Table of crystals of space group Cm with band gap and mean nearest-neighbour distance

We calculate band gap and mean nearest-neighbour distance for 13 crystals of space group Cm with r2SCAN, running the unnamed code, and list the results below. The mean atomic mass follows from the formula of each crystal and is no output of the calculations.

```
crystal        band gap (eV)  mean nearest-neighbour distance (Å)  mean atomic mass (u)
Si7Sn                   0.46                                2.375                  39.4
Sn4Te2SeS5              0.00                                2.656                  80.8
CuAg2Se3C3N3            2.03                                1.563                  49.5
ZrSiGe4Sn2              0.00                                2.520                  80.9
Ti3NbSi8                0.00                                2.491                  38.4
CuAg2SeC3S2N3           2.25                                1.533                  41.7
MnCdTeSe                0.91                                2.608                  93.5
CsLaZrHfO6              3.59                                2.211                  63.8
Zn2Cd4Se5S              1.30                                2.502                  83.9
Al6AsN5                 0.29                                1.937                  25.6
Si5GePb2                0.00                                2.470                  78.4
Al3Ga2InAsP5            1.79                                2.388                  47.1
In4BiSbP2               0.00                                2.644                 106.5
```

- The mean nearest-neighbour distance spans from 1.533 Å for CuAg2SeC3S2N3 to 2.656 Å for Sn4Te2SeS5.
- The mean atomic mass and the mean nearest-neighbour distance tend to rise together here: a higher mean atomic mass usually comes with a larger mean nearest-neighbour distance.
- Compare CuAg2Se3C3N3 with Ti3NbSi8: the mean atomic mass of CuAg2Se3C3N3 is higher (49.5 u against 38.4 u), and still its mean nearest-neighbour distance is smaller, at 1.563 Å against 2.491 Å.
- The comparison of CuAg2SeC3S2N3 with Al6AsN5 yields a further exception. Here CuAg2SeC3S2N3 shows the higher mean atomic mass, 41.7 u against 25.6 u for Al6AsN5, and still its mean nearest-neighbour distance is smaller, namely 1.533 Å rather than 1.937 Å.